Elastic constant C11 and band gap of crystals of space group P2_13

For this exercise I calculated the elastic constant C11 and band gap of 7 crystals of space group P2_13 with r2SCAN, running the unnamed code, and collected the results in the table below.

| crystal | C11 (GPa) | band gap (eV) |
|---|---|---|
| RhSi | 359.58 | 0.0 |
| IrSi | 389.03 | 0.0 |
| CoSi | 416.58 | 0.0 |
| RuGe | 260.48 | 0.2 |
| RuSi | 323.57 | 0.3 |
| SnSO | 142.63 | 0.6 |
| ZrTeO | 160.47 | 1.5 |

The elastic constant C11 ranges from 142.63 GPa for SnSO up to 416.58 GPa for CoSi. A higher elastic constant C11 tends to come with a smaller band gap here, although the pattern is not strict. Not every pair fits. The band gap of RuSi is larger than that of RuGe (0.3 eV against 0.2 eV), although the elastic constant C11 of RuSi is higher (323.57 GPa against 260.48 GPa).